We ran PET-MAD-S 1.6+D3(BJ) calculations in UPET on 14 crystals of space group C2, and the table shows the resulting Poisson's ratio and shear modulus. Note on the columns: the mean atomic mass follows from the formula alone and does not depend on the calculations.

| crystal | Poisson's ratio | shear modulus (GPa) | mean atomic mass (u) |
|---|---|---|---|
| In2Ag2TeSe3 | 0.390 | 11.14 | 101 |
| Mg2CdHg3Te6 | 0.380 | 10.46 | 127 |
| Al2Ag2TeSe3 | 0.362 | 16.27 | 79 |
| Zn2Cd4TeS5 | 0.357 | 19.34 | 72 |
| Cd2Cu3AgGe2Te8 | 0.339 | 17.94 | 106 |
| ZnCd2Te3 | 0.335 | 15.87 | 112 |
| Sc2In2N3F3 | 0.310 | 51.65 | 42 |
| Ga3In2N5 | 0.290 | 83.05 | 51 |
| HfSi2Ge3N8 | 0.279 | 92.93 | 40 |
| TiCdCl6 | 0.279 | 7.91 | 47 |
| Si3Ge3N8 | 0.271 | 133.11 | 30 |
| Pt2SnSe4S2 | 0.270 | 22.44 | 99 |
| Ga3In2P5 | 0.264 | 42.20 | 59 |
| Ga3In2As5 | 0.263 | 34.57 | 81 |

- There is a general tendency for the mean atomic mass to be lower in crystals whose shear modulus is higher, with some exceptions.
- The tendency does not hold for Pt2SnSe4S2 and TiCdCl6. Although the shear modulus of Pt2SnSe4S2 is higher (22.44 GPa against 7.91 GPa), its mean atomic mass is higher than that of TiCdCl6 (99 u against 47 u).
- The highest shear modulus in the table belongs to Si3Ge3N8 (133.11 GPa), and the lowest to TiCdCl6 (7.91 GPa).
- The series Ga3In2N5 83.05 GPa, Ga3In2P5 42.20 GPa, Ga3In2As5 34.57 GPa replaces one element by the next heavier one in its group, and the shear modulus decreases each time.
- For the 4 crystals that contain nitrogen, the shear modulus averages 90.19 GPa, whereas the other crystals come to 19.81 GPa on average.